Listed here are 10 crystals that contain nickel with their net spin moment per atom, density of states near the Fermi level and degree of spin polarisation near the Fermi level. The values were calculated with LDA, using GPAW 26.7.0.

```json
[
  {"crystal": "AlCoNi", "structure": "half-Heusler", "net moment per atom (μB)": 0.455, "DOS within 0.2 eV of the Fermi level (states/eV per atom)": 1.63, "degree of spin polarisation (%)": 68},
  {"crystal": "Fe2CoNi", "structure": "Pmmm", "net moment per atom (μB)": 1.193, "DOS within 0.2 eV of the Fermi level (states/eV per atom)": 1.57, "degree of spin polarisation (%)": 38},
  {"crystal": "FeNi4PdPt2", "structure": "Pmmm", "net moment per atom (μB)": 0.751, "DOS within 0.2 eV of the Fermi level (states/eV per atom)": 1.21, "degree of spin polarisation (%)": 36},
  {"crystal": "NiAu", "structure": "P6/mmm", "net moment per atom (μB)": 0.233, "DOS within 0.2 eV of the Fermi level (states/eV per atom)": 1.03, "degree of spin polarisation (%)": 52},
  {"crystal": "CoNiCu", "structure": "P3m1", "net moment per atom (μB)": 0.662, "DOS within 0.2 eV of the Fermi level (states/eV per atom)": 1.02, "degree of spin polarisation (%)": 64},
  {"crystal": "CrNiAs", "structure": "P-62m", "net moment per atom (μB)": 0.464, "DOS within 0.2 eV of the Fermi level (states/eV per atom)": 0.93, "degree of spin polarisation (%)": 17},
  {"crystal": "TiCoNiIr", "structure": "Pmmm", "net moment per atom (μB)": 0.065, "DOS within 0.2 eV of the Fermi level (states/eV per atom)": 0.93, "degree of spin polarisation (%)": 4},
  {"crystal": "NbCoNiIr", "structure": "Pmmm", "net moment per atom (μB)": 0.091, "DOS within 0.2 eV of the Fermi level (states/eV per atom)": 0.79, "degree of spin polarisation (%)": 20},
  {"crystal": "CoNiC2", "structure": "P4/mmm", "net moment per atom (μB)": 0.205, "DOS within 0.2 eV of the Fermi level (states/eV per atom)": 0.75, "degree of spin polarisation (%)": 25},
  {"crystal": "MnGaNi2", "structure": "I4/mmm", "net moment per atom (μB)": 0.950, "DOS within 0.2 eV of the Fermi level (states/eV per atom)": 0.64, "degree of spin polarisation (%)": 22}
]
```

No crystal in the table exceeds the degree of spin polarisation near the Fermi level of AlCoNi, which is 68 %, and none falls below that of TiCoNiIr, which is 4 %. Crystals with a higher density of states near the Fermi level tend to have a higher degree of spin polarisation near the Fermi level as well, although the relation is not strict. One exception is TiCoNiIr: its density of states near the Fermi level of 0.93 states/eV per atom is higher than the 0.64 states/eV per atom of MnGaNi2, but its degree of spin polarisation near the Fermi level, 4 %, is lower than that of MnGaNi2, 22 %.